For 17 crystals that contain indium, the minimum direct gaps were calculated with PBE using CP2K 2026.2, and the results are given below. Prior to these calculations, all structures were relaxed with PBEsol. The column for the mean atomic mass is derived from the chemical formula of each crystal. The ability to make all of these crystals is not demonstrated by the calculations. Some exist only on paper.

| crystal | structure | mean atomic mass (u) | minimum direct gap (eV) |
|---|---|---|---|
| In5CuSe8 | P-42m | 90.7 | 0.2 |
| AlGa2In2As5 | Imm2 | 77.1 | 0.2 |
| Al3In2SbAs4 | R3m | 73.2 | 0.4 |
| Al4InSb2As3 | R3m | 69.1 | 0.5 |
| Ga2InN3 | P3m1 | 49.4 | 0.5 |
| YScInN3 | Cmmm | 48.5 | 0.6 |
| GaInN2 | R-3m | 53.1 | 0.6 |
| Ga2In3P5 | R3m | 63.9 | 0.7 |
| ScIn3N4 | Cm | 55.7 | 0.8 |
| InAlN2 | R3m | 42.5 | 0.9 |
| YScInN3 | Cm | 48.5 | 1.0 |
| Sc2AlInN4 | P2/m | 36.0 | 1.5 |
| Y3ScAl4In4N12 | P3m1 | 43.6 | 1.7 |
| Zn2Al3InSe8 | C2 | 68.4 | 1.8 |
| Al2GaInN4 | I-4 | 36.8 | 2.1 |
| ScAl3In2N6 | P31m | 36.6 | 2.4 |
| AlInO3 | R3c | 38.0 | 2.5 |

For most crystals in the table, a higher mean atomic mass is accompanied by a smaller minimum direct gap. One deviation is found for Zn2Al3InSe8 and YScInN3 (Cmmm). The mean atomic mass is 68.4 u for Zn2Al3InSe8 and 48.5 u for YScInN3 (Cmmm), while the minimum direct gap is 1.8 eV and 0.6 eV, so the minimum direct gap of Zn2Al3InSe8 is larger despite its higher mean atomic mass. A similar mean atomic mass does not imply a similar minimum direct gap, as seen for Al4InSb2As3 (69.1 u, 0.5 eV) and Zn2Al3InSe8 (68.4 u, 1.8 eV).